The table below lists the volume per atom, minimum direct gap and elastic constant C12 of 6 crystals that contain sodium. All values were calculated with LDA in CP2K.

| crystal | structure | volume per atom (Å³) | minimum direct gap (eV) | C12 (GPa) |
|---|---|---|---|---|
| NaAlTe2 | I4/mcm | 27.491 | 1.172 | 32.1 |
| Na3SbS4 | I-43m | 21.391 | 1.659 | 18.4 |
| NaInTe2 | I4/mcm | 29.490 | 0.605 | 31.8 |
| Na3PS4 | I-43m | 19.703 | 1.917 | 18.3 |
| NaInBr4 | P3m1 | 26.208 | 0.186 | 23.5 |
| Na3AsS4 | I-43m | 20.256 | 1.148 | 18.6 |

The elastic constant C12 ranges from 18.3 GPa for Na3PS4 up to 32.1 GPa for NaAlTe2. Crystals with a larger volume per atom mostly have a higher elastic constant C12 as well, although this is a tendency and not a strict rule. An exception is Na3SbS4: its volume per atom is larger than that of Na3AsS4 (21.391 Å³ against 20.256 Å³), yet its elastic constant C12 is lower (18.4 GPa against 18.6 GPa). The series Na3PS4 18.3 GPa, Na3AsS4 18.6 GPa, Na3SbS4 18.4 GPa changes only one element, which moves down a group of the periodic table. The elastic constant C12 does not change in a single direction along it. Taking only the 3 crystals that contain sulfur, the mean elastic constant C12 comes out as 18.4 GPa, compared with 29.1 GPa for the remaining ones.